The values in the table are computed ones: the minimum direct gaps of 12 crystals of four elements, from HSE03 runs in VASP. The crystal structures were relaxed beforehand with LDA, a different method from the one used for these values. The mean atomic mass is not a calculated property here. It is taken straight from the composition given by the formula.

| crystal | mean atomic mass (u) | minimum direct gap (eV) |
|---|---|---|
| Ba2TiPbO6 (Amm2) | 62.6 | 2.4 |
| BiSb3Te4S2 (Cm) | 114.9 | 0.3 |
| Al3In3Sb5As (P3m1) | 92.4 | 0.2 |
| Ba2ZrTiO6 (Amm2) | 51.0 | 4.4 |
| MgTiBi2O6 (R3) | 58.6 | 3.7 |
| BaLiTeF (P4/nmm) | 72.7 | 3.2 |
| Lu2ScGaS6 (P-6m2) | 65.7 | 1.4 |
| BaCuTeF (P4/nmm) | 86.9 | 1.6 |
| ZrHf2TiO8 (P-42m) | 52.0 | 4.9 |
| MgHfBi2O6 (R3) | 71.7 | 4.2 |
| Lu2ScGaO6 (P-6m2) | 56.1 | 4.5 |
| ZrHf2TiSe8 (P-42m) | 94.0 | 0.8 |

ZrHf2TiO8 has the largest minimum direct gap in the table, at 4.9 eV, and Al3In3Sb5As has the smallest minimum direct gap, at 0.2 eV. There is a tendency in the table: a higher mean atomic mass mostly comes with a smaller minimum direct gap. The tendency does not hold for BaLiTeF and Lu2ScGaS6. The mean atomic mass of BaLiTeF is higher, 72.7 u compared with 65.7 u, but its minimum direct gap, 3.2 eV, is larger than that of Lu2ScGaS6, 1.4 eV.